The table lists 10 crystals of space group P2_1 that contain germanium. For each, it gives the lattice parameter b and lattice parameter a. The values were calculated with PET-OMAD-S in UPET.

\begin{tabular}{lrr}
\hline
crystal & b (Å) & a (Å) \\
\hline
Cd2SiGeN4 & 5.34 & 5.50 \\
Zn2SiGeN4 & 5.10 & 5.34 \\
SiGeN2O & 4.99 & 5.37 \\
RuMoGe2 & 4.82 & 4.92 \\
PtRuSiGe & 4.80 & 4.77 \\
CoMoGe2 & 4.72 & 4.83 \\
Pd2SiGe & 4.70 & 5.13 \\
CoIrSiGe & 4.61 & 4.66 \\
CoNiSiGe & 4.53 & 4.51 \\
Co2SiGe & 4.47 & 4.47 \\
\hline
\end{tabular}

A larger lattice parameter a generally went with a larger lattice parameter b. This was a tendency, not a strict rule. An exception appeared with Pd2SiGe. Its lattice parameter a of 5.13 Å exceeded the 4.77 Å of PtRuSiGe. Its lattice parameter b of 4.70 Å was nonetheless smaller than that of PtRuSiGe, which was 4.80 Å. The lattice parameter a ranged from 4.47 Å for Co2SiGe to 5.50 Å for Cd2SiGeN4.